### Point defects in crystals that contain bismuth: change in volume per atom and distance to the site's neighbours

The table lists the change in volume per atom and distance to the site's neighbours of 8 point defects in crystals that contain bismuth, all calculated with PBE+D3(BJ) in VASP 6.6.1.

| crystal | crystal structure | defect | change in volume (%) | mean distance to neighbours (Å) |
|---|---|---|---|---|
| PdBi2 | I4/mmm | Sb-doped, −1.2% biaxial strain in the (001) plane, cell of 27 atoms | -0.42 | 3.32 |
| Bi2Te3 | R-3m | 7.14% Pb | -0.21 | 3.20 |
| Bi4I3Br | Cm | Te-doped, cell of 24 atoms | -0.18 | 3.13 |
| Bi3Se4 | R-3m | 6.25% S | -0.52 | 3.00 |
| Bi2TeI | R-3m | 25% Br | 0.47 | 2.97 |
| BiSb3Te2Se4 | Pm | Pb-doped, cell of 30 atoms | -0.15 | 2.94 |
| BiSb3Te4S2 | R3m | Se-doped, cell of 30 atoms | 0.66 | 2.90 |
| BiTe | P-3m1 | P-doped, cell of 36 atoms | -1.40 | 2.76 |

In this set of crystals, the change in volume per atom gave no clear indication of the distance to the site's neighbours. A mean distance to the site's neighbours of 2.95 Å was found for the 5 crystals that contain tellurium, compared with 3.15 Å for the remaining ones.